A table of elastic constant C33, Debye temperature and mean nearest-neighbour distance for crystals that contain indium

Consider the 12 crystals that contain indium in the table below, whose elastic constant C33, Debye temperature and mean nearest-neighbour distance have been obtained from MACE-MPA-0 calculations run in MACE.

| crystal | C33 (GPa) | elastic Debye temperature (K) | mean nearest-neighbour distance (Å) |
|---|---|---|---|
| YInS2 (R3m) | 37.6 | 219.64 | 2.8633 |
| LiMg6InO8 (P4/mmm) | 236.1 | 749.60 | 2.0922 |
| Ga4InN5 (I-4) | 212.4 | 532.89 | 1.9829 |
| AlInO3 (R3m) | 305.5 | 573.07 | 1.9536 |
| InAsO3 (R3m) | 93.8 | 295.39 | 1.8888 |
| ScAlInN3 (P3m1) | 395.1 | 649.66 | 2.1876 |
| LiInSe2 (I4_1/amd) | 43.3 | 234.65 | 2.7272 |
| YAl2InO6 (P-3m1) | 276.6 | 596.52 | 1.9512 |
| NaInO (P4/mmm) | 251.0 | 352.57 | 2.2617 |
| In2CdGeP4 (I-42m) | 87.4 | 272.94 | 2.4466 |
| InPbO2 (P4/mmm) | 129.8 | 240.35 | 2.5637 |
| InAgPt2 (P4/mmm) | 176.7 | 237.06 | 2.8697 |

Of all the crystals in the table, InAgPt2 has the largest mean nearest-neighbour distance, 2.8697 Å, and InAsO3 the smallest, 1.8888 Å. As a rule, though not without exceptions, a higher Debye temperature goes together with a smaller mean nearest-neighbour distance in this table. ScAlInN3 and InAsO3 go against this tendency. ScAlInN3 has the higher Debye temperature (649.66 K against 295.39 K), yet its mean nearest-neighbour distance is larger: 2.1876 Å against 1.8888 Å. Whether every crystal in the list can be made is not something these calculations reveal, and some of them exist only on paper.